### Computed maximum shift of a host atom and outward shift of the neighbours for bismuth vacancies

This table brings together 14 bismuth vacancies and their maximum shift of a host atom and outward shift of the neighbours. The numbers come from PBEsol calculations run in GPAW.

| crystal | crystal structure | defect | max. shift of a host atom (Å) | mean outward shift of neighbours (Å) |
|---|---|---|---|---|
| MgCuBi | half-Heusler | Bi vacancy, cell of 23 atoms | 0.2 | 0.088 |
| Bi2SeO2 | I4/mmm | Bi vacancy, cell of 24 atoms | 0.2 | 0.152 |
| Na3Bi | P6_3/mmc | Bi vacancy, cell of 23 atoms | 0.5 | 0.065 |
| PtBi2 | I4/mmm | Bi vacancy, cell of 26 atoms | 0.5 | 0.196 |
| GeBiTe2 | R-3m | Bi vacancy, cell of 27 atoms | 0.2 | -0.073 |
| Bi2Te3 | – | Bi vacancy, sheet, cell of 34 atoms | 0.7 | -0.363 |
| LuNiBi | half-Heusler | Bi vacancy, cell of 23 atoms | 0.1 | 0.107 |
| Li3Bi | P6_3/mmc | Bi vacancy, cell of 23 atoms | 0.5 | 0.054 |
| Na6TlBi | R-3m | Bi vacancy, cell of 31 atoms | 0.3 | 0.035 |
| Ga2BiSe4 | P4/nnc | Bi vacancy, cell of 27 atoms | 1.5 | -0.434 |
| GeBi2Te4 | – | Bi vacancy (site 2 of 2), sheet, cell of 27 atoms | 0.3 | -0.158 |
| InBiSe3 | – | Bi vacancy, sheet, cell of 19 atoms | 2.3 | 0.431 |
| SrBi2Te4 | – | Bi vacancy, sheet, cell of 27 atoms | 1.0 | 0.140 |
| BiSbTe2Se | – | Bi vacancy, sheet, cell of 19 atoms | 2.2 | 0.205 |

No crystal here goes above the maximum shift of a host atom of the Bi vacancy in InBiSe3, which is 2.3 Å, or below that of the Bi vacancy in LuNiBi, which is 0.1 Å. For these crystals, the outward shift of the neighbours and the maximum shift of a host atom appear to vary independently of each other.